Listed below are 8 silicon vacancies in crystals that contain germanium together with their maximum atomic spin moment and gap between filled and empty levels, as calculated with PBE in CP2K. Before these calculations, all structures were relaxed with PBEsol.

| crystal | crystal structure | defect | max. spin moment of an atom (μB) | gap between filled and empty levels (eV) |
|---|---|---|---|---|
| Si2GeN4 | Cc | Si vacancy (site 2 of 2), cell of 27 atoms | 0.724 | 0.045 |
| Ge2SiN4 | I-42d | Si vacancy, cell of 27 atoms | 0.798 | 0.246 |
| Si3Ge2SnN8 | Pm | Si vacancy (site 1 of 3), cell of 27 atoms | 0.000 | 0.000 |
| Si3GeO8 | C2 | Si vacancy (site 1 of 2), cell of 23 atoms | 0.924 | 0.903 |
| Si3Ge | R3m | Si vacancy (next to 3 Ge and 1 Si), +1% biaxial strain in the (0001) plane, cell of 51 atoms | 0.000 | 0.000 |
| HfSi4GeN8 | I-4 | Si vacancy, cell of 27 atoms | 0.858 | 0.000 |
| Si5GeN8 | R-3m | Si vacancy (4-fold site), cell of 27 atoms | 0.034 | 0.000 |
| Si3Ge3N8 | R3 | Si vacancy, cell of 27 atoms | 0.769 | 0.112 |

As a rule, crystals with a larger maximum atomic spin moment also tend to have a larger gap between filled and empty levels, though the tendency is not strict. One exception is the Si vacancy in HfSi4GeN8: its maximum atomic spin moment of 0.858 μB is larger than that of the Si vacancy in Si2GeN4 (0.724 μB), but its gap between filled and empty levels, 0.000 eV, is smaller than the 0.045 eV of the Si vacancy in Si2GeN4.